### Crystals of space group R-3m, calculated formation energy and volume per atom

Below are 16 crystals of space group R-3m with their formation energy and volume per atom. Each value was computed in GPAW at the PBE level.

```
crystal     formation energy (eV/atom)  volume per atom (Å³)
InBN2                             0.96                   9.1
FeCo                              0.06                  11.5
GaIn                              0.04                  23.4
Y4MgScOs2                        -0.04                  22.4
AgSbS2                           -0.15                  21.5
Zr2TiAl                          -0.17                  19.9
TiAl                             -0.19                  16.8
AlAgTe2                          -0.21                  25.0
AgBiSe2                          -0.26                  25.2
La2Zn17                          -0.26                  16.8
Ti2NbAlRu4                       -0.67                  14.7
Hf8C5                            -0.80                  15.4
LiRhO2                           -1.17                   9.8
CaZrAs2                          -1.18                  23.2
LaAgO2                           -2.19                  19.8
HfTaO4                           -2.81                  10.8
```

Of all entries, InBN2 shows the highest formation energy, 0.96 eV/atom. At the other end is HfTaO4, with -2.81 eV/atom. In this set, the formation energy does not follow the volume per atom. Zr2TiAl and LaAgO2 nearly match in volume per atom (19.9 Å³, 19.8 Å³). In formation energy they are well apart (-0.17 eV/atom, -2.19 eV/atom).

The volumes here come from PBE. They are usually slightly larger than measured, so the densities are slightly low.